Density, minimum direct gap and volume per atom of crystals of two elements

Calculations with PBE+D3(BJ), run in VASP 6.6.1, provide the density, minimum direct gap and volume per atom of the 11 crystals of two elements listed below.

<table>
<tr><th>crystal</th><th>density (g/cm³)</th><th>minimum direct gap (eV)</th><th>volume per atom (Å³)</th></tr>
<tr><td>YF3 (Immm)</td><td>4.0</td><td>7.16</td><td>15.0</td></tr>
<tr><td>Al2O3 (R-3c)</td><td>3.9</td><td>6.08</td><td>8.6</td></tr>
<tr><td>Si3N4 (I-43d)</td><td>3.5</td><td>4.28</td><td>9.6</td></tr>
<tr><td>La2O3 (P-3m1)</td><td>6.7</td><td>3.98</td><td>16.2</td></tr>
<tr><td>BiBr3 (P-31m)</td><td>5.3</td><td>2.59</td><td>35.3</td></tr>
<tr><td>TiCl4 (P2/c)</td><td>2.5</td><td>2.42</td><td>24.8</td></tr>
<tr><td>AlS (P6_3mc)</td><td>2.3</td><td>2.42</td><td>21.4</td></tr>
<tr><td>SiSe2 (I-42d)</td><td>4.1</td><td>2.26</td><td>24.9</td></tr>
<tr><td>P2S3 (P2_1/c)</td><td>2.4</td><td>1.52</td><td>21.6</td></tr>
<tr><td>ZrS2 (P6_3mc)</td><td>3.9</td><td>1.45</td><td>22.1</td></tr>
<tr><td>Bi2Se3 (C2/c)</td><td>7.8</td><td>0.71</td><td>27.7</td></tr>
</table>

- As a rule, those crystals whose minimum direct gap is larger have a volume per atom that is smaller.
- An exception is BiBr3 compared with P2S3. Its minimum direct gap is larger: 2.59 eV versus 1.52 eV. Its volume per atom is larger: 35.3 Å³ versus 21.6 Å³.
- The volume per atom is largest for BiBr3, with 35.3 Å³, and smallest for Al2O3, with 8.6 Å³.